Listed below are 10 point defects in crystals that contain selenium together with their change in volume per atom and distance to the site's neighbours. All values were obtained from LDA calculations performed in VASP.

| crystal | crystal structure | defect | change in volume (%) | mean distance to neighbours (Å) |
|---|---|---|---|---|
| GaCuSe2 | I-42d | Pb-doped, +0.75% biaxial strain in the (001) plane, cell of 32 atoms | 3.4 | 2.8548 |
| Cd8Te5Se3 | Pm | 12.5% In | 2.0 | 2.7393 |
| PdTeSe | P3m1 | Cl-doped, cell of 27 atoms | 0.4 | 2.5877 |
| Zn4CdSe2S3 | R3m | As-doped, cell of 30 atoms | -0.3 | 2.3610 |
| Cd8Se7S | Pm | 14.3% As | -0.4 | 2.5877 |
| Cu4SeO | P-43m | Bi-doped, cell of 24 atoms | -0.5 | 2.5224 |
| MoSeS | P-3m1 | 12.5% N, −3% biaxial strain in the (0001) plane | -1.1 | 1.9683 |
| TlSe | I4/mcm | As-doped, cell of 32 atoms | -1.7 | 2.6726 |
| Cd4Te2SeS | Pmm2 | 12.5% Ag | -1.8 | 2.6217 |
| SnPbSe2 | R-3m | Ag-doped, cell of 28 atoms | -2.0 | 2.8713 |

The distance to the site's neighbours ranges from 1.9683 Å for MoSeS with 12.5% N to 2.8713 Å for Ag-doped SnPbSe2. The distance to the site's neighbours does not follow the change in volume per atom in any evident way within this set. Averaged over the 4 crystals that contain sulfur, the distance to the site's neighbours is 2.3847 Å, while the remaining crystals average 2.7080 Å.